### Computed Fermi velocity and lattice parameter c for crystals of the WC type

The values in this table come from WC calculations in Quantum ESPRESSO and cover the Fermi velocity and lattice parameter c of 8 crystals of the WC type.

| crystal | mean Fermi velocity (×10⁵ m/s) | c (Å) |
|---|---|---|
| MgHf | 3.72 | 5.43 |
| LuHf | 2.83 | 5.15 |
| PtMo | 5.68 | 4.49 |
| HfV | 2.27 | 4.42 |
| MoSb | 5.20 | 3.58 |
| WP | 6.81 | 3.20 |
| MoP | 6.24 | 3.18 |
| WN | 7.14 | 2.89 |

Ranking the crystals by lattice parameter c and by Fermi velocity gives broadly opposite orders, with a larger lattice parameter c usually meaning a lower Fermi velocity. Counter to this tendency, the Fermi velocity of MgHf (3.72 ×10⁵ m/s) is higher than that of HfV (2.27 ×10⁵ m/s), even though the lattice parameter c of MgHf is larger (5.43 Å vs 4.42 Å). The lattice parameter c hardly separates PtMo (4.49 Å) from HfV (4.42 Å), while the Fermi velocity does: 5.68 ×10⁵ m/s against 2.27 ×10⁵ m/s.